### Point defects in crystals that contain zirconium: density of states near the Fermi level, distance to the site's neighbours and change in volume per atom

For 8 point defects in crystals that contain zirconium, the density of states near the Fermi level, distance to the site's neighbours and change in volume per atom were calculated with r2SCAN, using the unnamed plane-wave code. The results are given in the following table.

```
crystal	crystal structure	defect	DOS within 0.4 eV of the Fermi level (states/eV per atom)	mean distance to neighbours (Å)	change in volume (%)
YZr2Ti	P3m1	16.7% Lu	1.2	3.21	1.73
ZrTiSi2Ge2	C2	Al-doped, cell of 36 atoms	0.4	2.96	0.50
ZrRu	CsCl type	Pd-doped, cell of 32 atoms	0.4	2.85	0.46
Zr5CuPb3	P6_3/mcm	Au-doped, cell of 36 atoms	0.7	2.83	0.83
Zr5Ga3O	P6_3/mcm	Hf-doped, cell of 36 atoms	0.5	2.33	-0.27
Zr3Ta2C5	R-3m	5% N	0.3	2.32	-0.39
ZrHfN	Cmmm	O-doped, cell of 24 atoms	0.4	2.27	-0.03
Zr3NbC2N2	R-3m	Ta-doped, cell of 32 atoms	0.3	2.25	-0.12
```

Crystals with a larger change in volume per atom generally also had a higher density of states near the Fermi level. A comparison of Al-doped ZrTiSi2Ge2 and Hf-doped Zr5Ga3O gave a contrary result: Al-doped ZrTiSi2Ge2 had a larger change in volume per atom (0.50 %, against −0.27 % for Hf-doped Zr5Ga3O), but its density of states near the Fermi level was lower (0.4 states/eV per atom, against 0.5 states/eV per atom).